For 13 point defects in crystals that contain boron, the table gives the substitution energy and change in volume per atom as calculated with SevenNet-0 in SevenNet 0.13.0.

```
crystal   crystal structure                      defect  substitution energy (eV)  change in volume (%)
Fe2B                 I4/mcm  Ni-doped, cell of 24 atoms                      0.37                  -0.1
ZrB2                 P6/mmm  Cl-doped, cell of 24 atoms                      4.32                   2.3
YB4                  P4/mbm  Se-doped, cell of 40 atoms                      3.85                   3.3
SrScB4C4               P4/m  Nb-doped, cell of 40 atoms                      2.35                  -1.2
AlB2                 P6/mmm  Ge-doped, cell of 24 atoms                      2.58                   1.1
AlBSb2                P-4m2  Ge-doped, cell of 32 atoms                     -0.69                   3.1
Hf4BC3                Pm-3m   F-doped, cell of 32 atoms                     -3.54                  -0.4
ThTiB4                 Cmmm  Hf-doped, cell of 24 atoms                     -0.05                  -3.9
Fe23B6                Fm-3m   C-doped, cell of 29 atoms                      0.89                  -0.6
B4P3N                 P-43m   O-doped, cell of 32 atoms                     -0.04                  -3.0
W2B                  I4/mcm  Ta-doped, cell of 24 atoms                     -0.79                   0.4
AlB2N3                 Imm2   O-doped, cell of 30 atoms                     -2.24                   0.5
Al2B3As5                R3m   C-doped, cell of 30 atoms                      1.60                  -4.9
```

The change in volume per atom ranges from -4.9 % for C-doped Al2B3As5 to 3.3 % for Se-doped YB4. The substitution energy does not follow the change in volume per atom in any clear way here. The defects carry no charge, and their energies assume exchange of atoms with the pure elements.